Maximum shift of a host atom and defect formation energy in a set of point defects in crystals that contain cadmium

For 13 point defects in crystals that contain cadmium, I calculated maximum shift of a host atom and defect formation energy with PET-OMAD-S in UPET, and the table collects them.

```
crystal     crystal structure                                                                 defect  max. shift of a host atom (Å)  defect formation energy (eV)
ZnCdSeS                  Pmm2  S vacancy, +0.75% biaxial strain in the (100) plane, cell of 31 atoms                           0.69                           2.9
MgZnCd4S6                P3m1                              S vacancy (site 2 of 6), cell of 35 atoms                           0.69                           2.5
Mg4ZnCdAs4                 P1      Cd-on-As antisite (next to 1 Cd, 4 Mg and 2 Zn), cell of 30 atoms                           0.37                           2.0
CdPt5As                P4/mmm                                      Pt interstitial, cell of 29 atoms                           0.12                           1.8
CdPb5Te6                 C2/m                      Te-on-Pb antisite (site 2 of 3), cell of 24 atoms                           0.55                           1.3
CdAg3                P6_3/mmc                                           Cd vacancy, cell of 23 atoms                           0.05                           1.1
Zn2CdSeS2                Imm2                      Cd-on-Zn antisite (next to 4 S), cell of 30 atoms                           0.17                           0.4
CdCu2SiSe4                I-4                             Cu vacancy (site 2 of 2), cell of 31 atoms                           0.15                           0.1
Na5Cd2As3              I4/mmm                                      Na interstitial, cell of 31 atoms                           0.21                           0.1
Cd2SeS                   P3m1                                     S-on-Se antisite, cell of 36 atoms                           0.10                          -0.2
MgCdSeS                  Pmm2                                     S-on-Se antisite, cell of 32 atoms                           0.10                          -0.3
Cd3Te2Se                   C2                                    Se-on-Te antisite, cell of 24 atoms                           0.14                          -0.3
Cd3HgSe4                P-43m                                    Cd-on-Hg antisite, cell of 32 atoms                           0.02                          -0.8
```

Splitting the table, the 4 crystals that contain zinc average 0.48 Å in maximum shift of a host atom, and the others 0.16 Å. Crystals with a larger maximum shift of a host atom mostly have a higher defect formation energy as well, though not in every case. Against the tendency, the Na interstitial in Na5Cd2As3 and the Pt interstitial in CdPt5As stand the other way round in defect formation energy: the Na interstitial in Na5Cd2As3 has the larger maximum shift of a host atom (0.21 Å vs. 0.12 Å), but a defect formation energy of 0.1 eV, which is lower than 1.8 eV. Another case that goes against the trend is the Se-on-Te antisite in Cd3Te2Se versus the Cd vacancy in CdAg3. The Se-on-Te antisite in Cd3Te2Se has the larger maximum shift of a host atom (0.14 Å against 0.05 Å), yet its defect formation energy of -0.3 eV is lower than the 1.1 eV of the Cd vacancy in CdAg3.

Defect energies are for the neutral state, taking the pure elements as the source and sink of atoms.